# Films that contain titanium: density of states near the Fermi level and work function

Values of density of states near the Fermi level and work function for 9 films that contain titanium are given below. They were computed with GPAW using PBEsol. Structure relaxation was carried out with PBE prior to the calculations reported here.

| crystal | crystal structure | film | DOS within 0.2 eV of the Fermi level (states/eV per atom) | work function (eV) |
|---|---|---|---|---|
| TiPtSi2(100) | Pmn2_1 | 8.1 Å | 0.5 | 4.49 |
| TiSi2(001) | Fddd | 10.7 Å | 0.6 | 3.75 |
| TiBeB(11-20) | P-6m2 | 9.8 Å | 0.6 | 4.34 |
| ZrTiSi2(010) | Pmc2_1 | 15.5 Å | 0.6 | 3.81 |
| HfTiGe2(010) | Amm2 | 7.7 Å | 0.8 | 3.93 |
| TiSi(010) | – | 8 Å, Ti at the surface | 0.9 | 3.66 |
| TiCoAuMo(110) | P4mm | 9.0 Å | 1.2 | 4.68 |
| TiCu(11-20) | – | 8 Å, Ti at the surface | 1.2 | 3.25 |
| TiVSi4(010) | Amm2 | 3.5 Å | 1.3 | 4.64 |

The largest value of density of states near the Fermi level belongs to TiVSi4(010) (1.3 states/eV per atom), the smallest to TiPtSi2(100) (0.5 states/eV per atom). Across the listed crystals, work function and density of states near the Fermi level vary without a clear connection.